Calculated volume per atom and density of crystals of three elements

This table gives the volume per atom and density of 20 crystals of three elements. All values were calculated with PBE+D3 using CP2K 2026.2.

<table>
<tr><th>crystal</th><th>volume per atom (Å³)</th><th>density (g/cm³)</th></tr>
<tr><td>In3Bi2Sb (Pmm2)</td><td>30.5</td><td>8.02</td></tr>
<tr><td>Bi3Te2S (P-3m1)</td><td>32.3</td><td>7.83</td></tr>
<tr><td>Bi3SbTe6 (R3m)</td><td>34.4</td><td>7.31</td></tr>
<tr><td>CdHg3Te4 (P-43m)</td><td>35.6</td><td>7.14</td></tr>
<tr><td>LuPO4 (I4_1/amd)</td><td>11.7</td><td>6.39</td></tr>
<tr><td>Zn2As3I (C2/c)</td><td>23.7</td><td>5.63</td></tr>
<tr><td>In6Sb5As (Cm)</td><td>34.7</td><td>5.47</td></tr>
<tr><td>GaIn2As3 (P3m1)</td><td>27.3</td><td>5.32</td></tr>
<tr><td>Ga4Sb3P (P-43m)</td><td>27.3</td><td>5.14</td></tr>
<tr><td>Ge2CO2 (I-4m2)</td><td>12.4</td><td>5.08</td></tr>
<tr><td>RbCu4S3 (P4/mmm)</td><td>17.9</td><td>5.04</td></tr>
<tr><td>In2AsP (P-4m2)</td><td>27.6</td><td>5.04</td></tr>
<tr><td>Ca2CdGe (Fmmm)</td><td>24.8</td><td>4.44</td></tr>
<tr><td>MgCdSe2 (I-42d)</td><td>27.6</td><td>4.42</td></tr>
<tr><td>Sr2NCl (R-3m)</td><td>23.0</td><td>4.05</td></tr>
<tr><td>MgSiAs2 (I-42d)</td><td>23.7</td><td>3.55</td></tr>
<tr><td>AlBN2 (P3m1)</td><td>8.2</td><td>3.33</td></tr>
<tr><td>LiSiGe (R3m)</td><td>18.5</td><td>3.22</td></tr>
<tr><td>BPO4 (P3_121)</td><td>9.8</td><td>3.00</td></tr>
<tr><td>Li7Cu2N3 (R-3m)</td><td>10.7</td><td>2.82</td></tr>
</table>

The density ranges from 2.82 g/cm³ for Li7Cu2N3 to 8.02 g/cm³ for In3Bi2Sb. As a rule, though with some exceptions, I find a larger volume per atom for crystals whose density is higher. For LuPO4 and MgCdSe2, the trend is reversed: LuPO4 has the higher density of the two (6.39 g/cm³ and 4.42 g/cm³), but the volume per atom of LuPO4 (11.7 Å³) is smaller than that of MgCdSe2 (27.6 Å³). Likewise, Zn2As3I does not follow the trend when compared with In2AsP. With a density of 5.63 g/cm³, Zn2As3I exceeds the 5.04 g/cm³ of In2AsP, while its volume per atom (23.7 Å³) is smaller than the 27.6 Å³ found for In2AsP. Density equals the mean atomic mass divided by the volume per atom. With the mass in u and the volume in Å³, multiplying by 1.6605 gives the density in g/cm³.